# Band gap, density and mean nearest-neighbour distance for a set of crystals of space group Fmmm that contain sulfur

For this part of the work we calculated the band gap, density and mean nearest-neighbour distance of 8 crystals of space group Fmmm that contain sulfur, using PBEsol as implemented in VASP 6.6.1, and the results are collected in the table below. We list the mean atomic mass only for reference, since it follows from the chemical formula and not from the calculations.

```
crystal      band gap (eV)  density (g/cm³)  mean nearest-neighbour distance (Å)  mean atomic mass (u)
Pb2TeS                 0.0             8.63                                3.049                 143.5
Pb5Te3S2               0.2             8.07                                2.991                 148.3
SnPb3TeSe2S            0.0             7.72                                2.991                 132.2
Hg2TeS                 0.0             9.24                                2.743                 140.2
Cs2PtSn2S4             0.0             4.74                                2.680                  91.8
Rb2Pd3S4               1.1             4.72                                2.597                  68.7
Rb2Co3S4               0.8             4.14                                2.426                  52.9
W2S3O3                 0.0             5.69                                2.064                  64.0
```

- In most cases, the crystals whose mean atomic mass is higher are also those whose mean nearest-neighbour distance is larger.
- The comparison between Pb5Te3S2 and Pb2TeS runs the other way. Although the mean atomic mass of Pb5Te3S2 is higher, at 148.3 u against 143.5 u, its mean nearest-neighbour distance is smaller, at 2.991 Å against 3.049 Å.
- Among these crystals, Pb2TeS has the largest mean nearest-neighbour distance, at 3.049 Å, while W2S3O3 has the smallest, at 2.064 Å.